This table lists 16 crystals that contain aluminium together with their lattice thermal conductivity at 300 K and elastic constant C13, each computed with PBEsol as implemented in Quantum ESPRESSO 7.5.

```
crystal	lattice thermal conductivity at 300 K (W/(m K))	C13 (GPa)
Al3As2P (I-4m2)	43.6	58.09
AlInP2 (P3m1)	36.4	40.84
AlGaBP3 (P3m1)	28.4	51.78
LiAlO2 (R-3m)	23.0	30.71
AlGa2N3 (I-4m2)	116.7	152.56
ScAlN2 (P3m1)	68.7	133.05
AlIn2N3 (I-4m2)	69.9	130.89
InAlN2 (P3m1)	90.1	96.87
ScAlN2 (R3m)	73.9	98.36
YAlN2 (P3m1)	22.9	113.54
ScAl2N3 (I-4m2)	89.1	148.81
AlBAs2 (R3m)	56.2	44.18
Al2SbAs (P3m1)	28.8	30.80
Al2InN3 (I-4m2)	91.4	146.07
Al2InAsP2 (I-4m2)	25.6	57.72
AlInAs2 (P-4m2)	20.0	49.14
```

The highest lattice thermal conductivity at 300 K in the table belongs to AlGa2N3 (116.7 W/(m K)), and the lowest to AlInAs2 (20.0 W/(m K)). On the whole, the data show a positive tendency, with a higher elastic constant C13 mostly found alongside a higher lattice thermal conductivity at 300 K. Comparing AlBAs2 with YAlN2 illustrates a departure from the trend. With a lattice thermal conductivity at 300 K of 56.2 W/(m K) against 22.9 W/(m K), AlBAs2 might be expected to follow the pattern, yet its elastic constant C13 of 44.18 GPa is lower than the 113.54 GPa found for YAlN2. The mean lattice thermal conductivity at 300 K is 77.8 W/(m K) for the 8 crystals that contain nitrogen and 32.8 W/(m K) for all others. LiAlO2 and YAlN2 have nearly the same lattice thermal conductivity at 300 K (23.0 W/(m K) and 22.9 W/(m K)) but clearly different values of the elastic constant C13 (30.71 GPa and 113.54 GPa).